A table of crystals that contain oxygen and their band gaps

We calculated the band gaps of 14 crystals that contain oxygen. The method was PBE, and the program was Quantum ESPRESSO 7.5. The results fill the table below. These calculations start from structures that were already relaxed with PBEsol. One column needs no calculation. The mean atomic mass comes straight from the formula.

```
crystal	band gap (eV)	mean atomic mass (u)
BaO (rock salt)	2.032	77
Hf2Ta3O10 (C2/m)	0.000	71
Ca3PbO (Pm-3m)	0.000	69
GaBiO3 (cubic perovskite)	1.370	65
TaBi2SbO10 (P4mm)	0.000	63
ZnWO3 (R-3c)	0.000	59
Ba2TiSnO6 (Fm-3m)	3.002	54
LaY5Ta2O14 (C2/m)	3.598	53
SrSnO3 (I4/mcm)	1.885	51
HfMoO5 (Pm)	0.520	51
ZrHfZn2O6 (R3)	3.743	50
Na5ReO6 (C2/m)	2.376	33
ZnSiO3 (Ibam)	3.544	28
BAsO4 (I-4)	4.524	25
```

As a rule, the band gap goes down as the mean atomic mass goes up. It is a tendency, not a law. Not every crystal fits. BaO has a higher mean atomic mass than ZnWO3, 77 u against 59 u. Yet its band gap is larger, 2.032 eV against 0.000 eV.

LaY5Ta2O14 breaks the pattern too when set beside Na5ReO6. It has the higher mean atomic mass of the two, 53 u against 33 u. Its band gap of 3.598 eV is still larger than the 2.376 eV found for Na5ReO6. By mean atomic mass, SrSnO3 and ZrHfZn2O6 are almost twins, at 51 u and 50 u. By band gap they are not. It is 1.885 eV for SrSnO3 and 3.743 eV for ZrHfZn2O6.

Measured band gaps are usually larger than those from PBE.